Band gap and density in crystals of space group Pn-3m, computed values

We ran PBEsol calculations in Quantum ESPRESSO 7.5 for 12 crystals of space group Pn-3m. The table shows the resulting band gap and density.

```
crystal  band gap (eV)  density (g/cm³)
Hg2O              0.00            10.22
Hg3Sb2            0.00             9.12
LiAg3O2           0.00             7.10
Sn3Bi2            0.00             6.87
In2O              0.00             6.48
LiCu3O2           0.00             6.14
Zn3Sb2            0.00             6.03
Zn3As2            0.00             5.79
Cu2S              1.31             4.59
In2S              0.00             3.54
NaLi3S2           3.35             1.71
Na2O              0.65             1.64
```

Of all crystals in the table, Hg2O has the highest density (10.22 g/cm³). Na2O has the lowest density (1.64 g/cm³). Crystals with a larger band gap tend to have a lower density. Compare Cu2S (band gap 1.31 eV, density 4.59 g/cm³) with In2S (band gap 0.00 eV, density 3.54 g/cm³). Cu2S has the larger band gap, yet the higher density.